Crystals that contain magnesium compared by volume per atom and onset of strong absorption

For 12 crystals that contain magnesium, the volume per atom and onset of strong absorption were calculated in VASP 6.6.1 at the HSE06 level and are listed below.

| crystal | structure | volume per atom (Å³) | onset of absorption above 10 per μm (eV) |
|---|---|---|---|
| MgGe2SeS2 | I4/mmm | 19.9 | 1.542 |
| MgAs2P2 | P2_1/c | 21.5 | 2.558 |
| Mg2AsP7 | P1 | 20.0 | 2.857 |
| Mg3BeGe4P8 | C2 | 20.8 | 2.964 |
| MgBeGe2P4 | I-4 | 19.6 | 2.996 |
| Mg4GaInAg2S8 | Amm2 | 22.9 | 4.213 |
| Mg3ZnSe4 | P-43m | 25.5 | 4.287 |
| Mg2GaAgS4 | I-42m | 22.2 | 4.427 |
| MgSe | rock salt | 20.3 | 4.592 |
| Mg3ZnS4 | P-43m | 21.9 | 5.084 |
| Mg4SeO3 | Pm-3m | 12.5 | 5.818 |
| MgSiO3 | R-3 | 8.7 | 8.835 |

The largest volume per atom in the table belongs to Mg3ZnSe4 (25.5 Å³), the smallest to MgSiO3 (8.7 Å³). Volume per atom and onset of strong absorption do not appear to be related in any clear way here.